# Mercury-doped crystals: change in volume per atom and distance to the site's neighbours

The table below lists the change in volume per atom and distance to the site's neighbours of 12 mercury-doped crystals, all calculated with MACE-MPA-0 in MACE.

\begin{tabular}{lrrrr}
\hline
crystal & crystal structure & defect & change in volume (\%) & mean distance to neighbours (Å) \\
\hline
NaLi3H4 & Pm-3m & Hg-doped, cell of 64 atoms & -0.05 & 2.119 \\
LuAl3O6 & R3 & Hg-doped, cell of 40 atoms & 0.52 & 2.343 \\
AlIn3O6 & R3 & Hg-doped, cell of 40 atoms & 0.84 & 2.426 \\
Ga3In4As7 & R3m & Hg-doped, cell of 42 atoms & 0.92 & 2.697 \\
GaIn3Sb3P & Pmm2 & Hg-doped, cell of 32 atoms & 0.97 & 2.816 \\
ZnSe & zinc blende & Hg-doped, cell of 54 atoms & 0.99 & 2.665 \\
Ga & Cmce & Hg-doped, cell of 32 atoms & 1.17 & 2.851 \\
Al2Cu & Cmcm & Hg-doped, cell of 36 atoms & 1.30 & 2.847 \\
Li2Ga & Cmcm & Hg-doped, cell of 36 atoms & 1.39 & 2.932 \\
GaAlAs2 & I-4m2 & Hg-doped, cell of 32 atoms & 1.86 & 2.631 \\
Cu2O & Pn-3m & Hg-doped, cell of 24 atoms & 4.01 & 2.382 \\
BN & wurtzite & Hg-doped, cell of 36 atoms & 8.16 & 1.954 \\
\hline
\end{tabular}

The change in volume per atom ranges from -0.05 % for Hg-doped NaLi3H4 up to 8.16 % for Hg-doped BN. Knowing the change in volume per atom of a crystal here tells you little about its distance to the site's neighbours.